## Overview of effective electron mass and volume per atom in crystals that contain arsenic

We ran PBE calculations in CP2K 2026.2 for 9 crystals that contain arsenic, and the table shows the resulting effective electron mass and volume per atom.

| crystal | electron mass (mₑ) | volume per atom (Å³) |
|---|---|---|
| Mg2As2O7 (C2/m) | 0.38 | 12.50 |
| Zn2As2O7 (C2/m) | 0.27 | 12.53 |
| Al3AsP2 (P3m1) | 0.32 | 21.76 |
| Al7As3P4 (R3m) | 0.33 | 22.03 |
| AlGa2As2P (I-4m2) | 0.07 | 22.83 |
| Al5As4P (R3m) | 0.34 | 23.05 |
| Al4GaAs5 (Imm2) | 0.09 | 23.75 |
| Ga3In3AsP5 (Cm) | 0.04 | 24.28 |
| Al2Ga2Sb3As (P-4m2) | 0.03 | 28.70 |

There is a general trend in the table for the effective electron mass to be smaller where the volume per atom is larger. The trend does not hold for Al5As4P and Zn2As2O7. Al5As4P has a larger volume per atom than Zn2As2O7 (23.05 Å³ and 12.53 Å³). Its effective electron mass of 0.34 mₑ is still larger than the 0.27 mₑ of Zn2As2O7.